# Calculated lattice parameter a and density for crystals of space group Pm-3m that contain oxygen

Calculated quantities: lattice parameter a and density. Set: 10 crystals of space group Pm-3m that contain oxygen. Method: r2SCAN. Program: the unnamed code. Unlike the other quantities, the mean atomic mass requires no calculation of the crystal. It is fixed by the formula.

| crystal | mean atomic mass (u) | a (Å) | density (g/cm³) |
|---|---|---|---|
| CdHg3O4 | 97.3 | 4.82 | 11.521 |
| Ba3MgO | 90.5 | 5.59 | 4.291 |
| Y3InO | 79.5 | 4.77 | 6.077 |
| Sr3GeO | 70.3 | 5.04 | 4.547 |
| Sr3GaO | 69.7 | 5.12 | 4.309 |
| Sr3MgO | 60.6 | 5.31 | 3.369 |
| Sr3CdO4 | 54.9 | 5.05 | 5.652 |
| Sr3MgO4 | 43.9 | 5.01 | 4.649 |
| Ca3GeO | 41.8 | 4.70 | 3.331 |
| Ca3MgO | 32.1 | 4.96 | 2.186 |

The values of lattice parameter a and mean atomic mass in the table are not related in a clear way. The lattice parameter a is almost equal for Sr3GeO (5.04 Å) and Sr3MgO4 (5.01 Å). The mean atomic mass, however, differs clearly: 70.3 u against 43.9 u. Splitting the table into the 4 crystals that contain magnesium and the remainder gives mean lattice parameters a of 5.22 Å and 4.92 Å, respectively.